We calculated the defect formation energy, maximum gap near the Fermi level and maximum shift of a host atom of 9 sulfur vacancies with PBE+D3(BJ), using VASP, and the results are given below.

```
crystal    crystal structure                                                               defect  defect formation energy (eV)  max. gap near the Fermi level (eV)  max. shift of a host atom (Å)
SiSnSe2S2                 Pm                  S vacancy (next to 2 Si and 1 Sn), cell of 23 atoms                           1.5                                 0.4                          1.325
ZnIn2S4                  R3m                           S vacancy (next to 4 In), cell of 27 atoms                           1.6                                 0.8                          1.121
SnSeS                   P3m1                            S vacancy (site 1 of 3), cell of 35 atoms                           1.7                                 0.5                          0.690
As2S3                   C2/m                            S vacancy (site 3 of 3), cell of 29 atoms                           1.1                                 0.7                          0.343
HfSeS                   P3m1  S vacancy, +1% biaxial strain in the (0001) plane, cell of 26 atoms                           4.1                                 1.0                          0.335
Hf2TiS6                 C2/m                  S vacancy (next to 2 Hf and 1 Ti), cell of 26 atoms                           3.2                                 0.9                          0.296
W2MoSe2S4                 Cm                            S vacancy (site 1 of 4), cell of 26 atoms                           3.3                                 0.6                          0.083
WMoSe2S2                P3m1                            S vacancy (site 2 of 4), cell of 35 atoms                           3.4                                 0.3                          0.082
W4TeS7                  P3m1                            S vacancy (site 3 of 7), cell of 35 atoms                           3.6                                 0.3                          0.024
```

For defect formation energy, the extremes were the S vacancy in HfSeS at 4.1 eV and the S vacancy in As2S3 at 1.1 eV. As a tendency, crystals with a higher defect formation energy showed a smaller maximum shift of a host atom. This did not hold for the S vacancy in ZnIn2S4 and the S vacancy in As2S3. The S vacancy in ZnIn2S4 had a higher defect formation energy (1.6 eV, against 1.1 eV for the S vacancy in As2S3), and yet its maximum shift of a host atom was larger: 1.121 Å against 0.343 Å. For the crystals that contain tungsten, 3 in all, the mean defect formation energy came to 3.4 eV. The others averaged 2.2 eV. The defects carried no charge. Their energies assumed atoms were exchanged with the pure elements.